Calculations with PET-OMAD-S in UPET give the Debye temperature, mean nearest-neighbour distance and maximum zone-centre phonon frequency without LO shift of 17 crystals of space group Pm, collected in the table below.

| crystal | elastic Debye temperature (K) | mean nearest-neighbour distance (Å) | max. phonon at Γ, no LO shift (cm⁻¹) |
|---|---|---|---|
| InCuAgSn | 152 | 2.7010 | 197.28 |
| Cd3HgTe3S | 154 | 2.6694 | 257.58 |
| Cd3Pt3Sn2 | 165 | 2.7142 | 187.55 |
| Cd4Te2SeS | 171 | 2.6254 | 259.13 |
| In8As7P | 241 | 2.6139 | 304.15 |
| PdPt3Ge4 | 270 | 2.4841 | 245.34 |
| ScNbVMo | 303 | 2.6381 | 266.54 |
| Si5Sn3 | 313 | 2.4364 | 461.68 |
| Pt2Ir2Si3Ge | 328 | 2.4144 | 415.31 |
| ZnIn2SnN4 | 391 | 2.0699 | 605.84 |
| HfTi2WSi4 | 478 | 2.4962 | 439.46 |
| Ti3VSi2Ge2 | 517 | 2.4867 | 454.19 |
| HfV3Si4 | 532 | 2.4509 | 475.01 |
| HfTi2NbSi8 | 549 | 2.5099 | 447.10 |
| Al3InN4 | 666 | 1.9156 | 766.23 |
| Al5GaN6 | 822 | 1.8969 | 770.69 |
| ZrSi7C8 | 847 | 1.8987 | 884.42 |

As a rule, Debye temperature and maximum zone-centre phonon frequency without LO shift rise together in this table. The tendency has exceptions, among them HfTi2NbSi8 and ZnIn2SnN4. Although the Debye temperature of HfTi2NbSi8 is higher, at 549 K against 391 K, its maximum zone-centre phonon frequency without LO shift is lower: 447.10 cm⁻¹ against 605.84 cm⁻¹. HfTi2WSi4 and Si5Sn3 break the pattern too: HfTi2WSi4 has the higher Debye temperature of the two (478 K against 313 K), yet its maximum zone-centre phonon frequency without LO shift of 439.46 cm⁻¹ is lower than the 461.68 cm⁻¹ of Si5Sn3. Split the table in two. The 3 crystals that contain cadmium average 163 K in Debye temperature, the remainder 458 K.